**Calculated formation energy, density and mean nearest-neighbour distance of crystals that contain iridium**

The table lists the formation energy, density and mean nearest-neighbour distance of 14 crystals that contain iridium. All values were calculated with PBE in VASP.

| crystal | structure | formation energy (eV/atom) | density (g/cm³) | mean nearest-neighbour distance (Å) |
|---|---|---|---|---|
| Sr2NiIrO6 | I4/m | -1.639 | 7.0 | 2.0943 |
| Al2CoIr | Heusler | -0.785 | 9.9 | 2.5520 |
| Co3IrSi4 | R3 | -0.588 | 8.6 | 2.3446 |
| PtIrSi2 | Pmm2 | -0.551 | 12.9 | 2.4485 |
| Al8CoNiIr2 | C222 | -0.535 | 6.5 | 2.5189 |
| PtIr2RuSi8 | Pmm2 | -0.443 | 8.0 | 2.4544 |
| Ni3IrSi8 | Cmmm | -0.389 | 5.9 | 2.3693 |
| NiPtIr2Ge4 | Pm | -0.382 | 12.3 | 2.4555 |
| IrRuSi4 | R-3m | -0.365 | 7.3 | 2.4588 |
| Ir3Mo | P6_3/mmc | -0.342 | 19.0 | 2.7250 |
| Ir5Sn7 | I4mm | -0.246 | 12.1 | 2.6738 |
| Co2NiIr | Pmm2 | 0.018 | 12.8 | 2.5411 |
| Rh3Ir | Pmm2 | 0.030 | 14.6 | 2.7049 |
| Cu2Ir | CdI2 type | 0.059 | 13.5 | 2.5856 |

On the whole, the formation energy and the mean nearest-neighbour distance rise together, though not in every case. Ni3IrSi8 and Al2CoIr run the other way. The formation energy of Ni3IrSi8, at -0.389 eV/atom, is higher than the -0.785 eV/atom of Al2CoIr, yet the mean nearest-neighbour distance of Ni3IrSi8 is smaller, at 2.3693 Å against 2.5520 Å. Likewise, Cu2Ir has a higher formation energy than Ir3Mo, at 0.059 eV/atom against -0.342 eV/atom, and still a smaller mean nearest-neighbour distance, at 2.5856 Å against 2.7250 Å. Of all entries, Ir3Mo has the largest mean nearest-neighbour distance (2.7250 Å) and Sr2NiIrO6 the smallest mean nearest-neighbour distance (2.0943 Å).